Comparing Fermi velocity and maximum atomic spin moment in crystals that contain vanadium

What the table holds is the Fermi velocity and maximum atomic spin moment of 12 crystals that contain vanadium, and every value comes from an LDA calculation run in VASP.

| crystal | structure | mean Fermi velocity (×10⁵ m/s) | max. spin moment of an atom (μB) |
|---|---|---|---|
| La2ScV | Pmm2 | 2.0 | 1.56 |
| VO2 | fluorite | 1.5 | 1.07 |
| MgVN2 | P3m1 | 1.3 | 0.86 |
| VFe | CsCl type | 2.6 | 0.66 |
| VNiSi | half-Heusler | 1.5 | 0.61 |
| VGeSnC | P3m1 | 1.9 | 0.43 |
| VC | WC type | 2.5 | 0.00 |
| VTe2 | CdI2 type | 3.0 | 0.00 |
| ZrV | Cmmm | 3.7 | 0.00 |
| TaVS2 | R-3m | 3.3 | 0.00 |
| VPt3 | I4/mmm | 2.9 | 0.00 |
| ZrVN2 | P4/mmm | 4.6 | 0.00 |

Of all the crystals here, ZrVN2 gives the highest Fermi velocity, 4.6 ×10⁵ m/s, and MgVN2 the lowest Fermi velocity, 1.3 ×10⁵ m/s. On the whole, Fermi velocity and maximum atomic spin moment pull in opposite directions, in the sense that crystals whose Fermi velocity is higher mostly have a smaller maximum atomic spin moment. Take La2ScV and VNiSi, though. The Fermi velocity of La2ScV is higher, 2.0 ×10⁵ m/s to 1.5 ×10⁵ m/s, but its maximum atomic spin moment, at 1.56 μB, is larger than the 0.61 μB of VNiSi.